The table lists the estimated Vickers hardness, band gap, effective hole mass and transverse speed of sound of 6 crystals of three elements, calculated with LAK in VASP.

```
crystal          estimated Vickers hardness (GPa)  band gap (eV)  hole mass (mₑ)  transverse speed of sound (km/s)
Al3As2P (I-4m2)                              7.65            2.2           0.316                             3.972
AlInAs2 (P-4m2)                              5.69            1.4           0.191                             2.873
GaAlP2 (P-4m2)                               8.97            2.3           0.322                             4.341
Al3Sb2As (P3m1)                              5.62            0.9           0.219                             3.085
Al4As3P (P-43m)                              7.60            2.1           0.306                             3.900
Al4AsP3 (P-43m)                              8.17            2.1           0.357                             4.499
```

For Al4AsP3 the transverse speed of sound is 4.499 km/s, the highest transverse speed of sound listed. For AlInAs2 it is 2.873 km/s, the lowest transverse speed of sound listed. Sorted by the effective hole mass, the crystals fall in exactly the same order as sorted by the transverse speed of sound, without exception.